### Crystals that contain sulfur: band gap and electronic permittivity

The values of band gap and electronic permittivity in the table come from PBE calculations in VASP 6.6.1 on 6 crystals that contain sulfur. The mean atomic mass does not come from the calculations but follows from the formula.

| crystal | band gap (eV) | mean atomic mass (u) | electronic relative permittivity |
|---|---|---|---|
| ScTlS2 (P6_3/mmc) | 0.947 | 78 | 8.655 |
| NaLaSO (P4/nmm) | 3.144 | 52 | 4.940 |
| Mg3Se2S (Imm2) | 2.639 | 44 | 4.451 |
| Mg2SeS (P4/mmm) | 2.119 | 40 | 5.935 |
| ZrP2S6 (P4_2/m) | 1.548 | 38 | 6.074 |
| Ti4SN4O (Cm) | 1.776 | 30 | 6.918 |

The band gap reaches its maximum for NaLaSO (3.144 eV) and its minimum for ScTlS2 (0.947 eV). Crystals with a higher electronic permittivity mostly have a smaller band gap. One exception involves NaLaSO and Mg3Se2S. The electronic permittivity of NaLaSO is higher (4.940 against 4.451), but its band gap is larger (3.144 eV against 2.639 eV).